Each row of the table belongs to one of 8 crystals of three elements and shows its birefringence and band gap, as the unnamed code calculates them with r2SCAN+D3(BJ)-ATM. A relaxation with r2SCAN precedes these calculations and supplies the structures.

| crystal | birefringence, extraordinary less ordinary index | band gap (eV) |
|---|---|---|
| Ga2TeSe2 (I4_1md) | -0.0948 | 2.115 |
| Zn2SeS (I-42d) | 0.0025 | 2.241 |
| Ga2TeS2 (I4_1md) | -0.0823 | 2.485 |
| LaCuO2 (R-3m) | -0.1377 | 2.735 |
| Mg2SeS (I-42d) | 0.0010 | 3.635 |
| Si5GeN8 (I-4) | 0.0021 | 4.274 |
| TiSiO4 (F-43m) | 0.0000 | 4.580 |
| AcClO (P4/nmm) | -0.0362 | 4.841 |

In this table, the birefringence and the band gap show no clear relation.